For 17 crystals that contain zirconium I calculated the linear thermal expansion coefficient at 300 K and shear modulus with PET-OMAD-S in UPET. The results are in the table that follows.

```
crystal	linear thermal expansion at 300 K (×10⁻⁶/K)	shear modulus (GPa)
Zr2TaB6 (R-3m)	6.4	203.4
Zr2TiB6 (R-3m)	6.1	211.9
ZrAg (P4/nmm)	10.6	45.1
Zr3HfNi4Sn4 (P-43m)	8.9	70.1
ZrHfN2 (P-6m2)	8.1	149.3
Sc2ZrB6 (R-3m)	5.5	191.2
Zr4PN3 (Pm-3m)	8.6	104.5
Zr2TaC3 (I4/mmm)	6.6	159.3
ZrNi2Sn (Heusler)	16.4	47.6
ZrHfNi4Si4 (Cmmm)	10.2	65.2
Zr3TiN4 (Pm-3m)	6.9	135.4
Zr2VB6 (R-3m)	5.8	205.2
ZrSiO4 (I4_1/amd)	2.8	99.4
Zr2NbB6 (R-3m)	7.2	199.5
ZrIn3N4 (Pm-3m)	15.9	91.4
ZrHf3N4 (P4/mmm)	5.4	151.8
ZrPdSi (Pnma)	8.8	86.4
```

I see a tendency for the linear thermal expansion coefficient at 300 K to run against the shear modulus: where the shear modulus is higher, the linear thermal expansion coefficient at 300 K is mostly smaller. Not every crystal fits. Compared with ZrSiO4, Zr2NbB6 has a higher shear modulus (199.5 GPa versus 99.4 GPa) but a larger linear thermal expansion coefficient at 300 K (7.2 ×10⁻⁶/K versus 2.8 ×10⁻⁶/K). Zr2TaB6 and ZrHf3N4 are a second exception: Zr2TaB6 has the higher shear modulus (203.4 GPa against 151.8 GPa), yet its linear thermal expansion coefficient at 300 K of 6.4 ×10⁻⁶/K is larger than the 5.4 ×10⁻⁶/K of ZrHf3N4.